**Table of crystals that contain tin with elastic constant C33, minimum optical phonon frequency and transverse speed of sound**

The following table holds elastic constant C33, minimum optical phonon frequency and transverse speed of sound of 15 crystals that contain tin, as computed with GFN1-xTB in tblite 0.8.0.

| crystal | structure | C33 (GPa) | min. optical phonon at Γ (cm⁻¹) | transverse speed of sound (km/s) |
|---|---|---|---|---|
| Si6GeSn5 | P3m1 | 120 | 21 | 2.1 |
| Ge4Sn | I-4m2 | 96 | 29 | 2.3 |
| Si6SnPb | P-42m | 106 | 40 | 2.7 |
| Si5Ge3Sn2 | R3m | 137 | 29 | 2.8 |
| Si2Sn | I-4m2 | 107 | 37 | 2.8 |
| Si7GeSn2 | R3m | 135 | 33 | 2.9 |
| Si5Ge6Sn | P3m1 | 134 | 30 | 2.9 |
| Si3Sn | R-3m | 132 | 52 | 3.1 |
| Si6GeSn | R3m | 136 | 60 | 3.4 |
| Si9Sn | R3m | 156 | 42 | 3.8 |
| GeSnC8 | R3m | 526 | 80 | 4.5 |
| Si4SnC5 | P3m1 | 422 | 88 | 5.4 |
| Si5SnC6 | R3 | 436 | 160 | 5.5 |
| GeSnC12 | R3m | 714 | 74 | 5.8 |
| Si5SnN8 | R-3m | 499 | 184 | 6.0 |

The transverse speed of sound and the minimum optical phonon frequency tend to rise together here: a higher transverse speed of sound usually comes with a higher minimum optical phonon frequency. Si5Ge6Sn and Si6SnPb do not fit the tendency. With the higher transverse speed of sound (2.9 km/s against 2.7 km/s), Si5Ge6Sn still has the lower minimum optical phonon frequency (30 cm⁻¹ against 40 cm⁻¹).

Si4SnC5 and Si5SnC6 have nearly the same transverse speed of sound (5.4 km/s and 5.5 km/s), but their minimum optical phonon frequency differs clearly: 88 cm⁻¹ against 160 cm⁻¹. For the minimum optical phonon frequency, Si5SnN8 leads the table with 184 cm⁻¹, and Si6GeSn5 comes last with 21 cm⁻¹. Mean minimum optical phonon frequency: 100 cm⁻¹ for the 4 crystals that contain carbon, 51 cm⁻¹ for all others.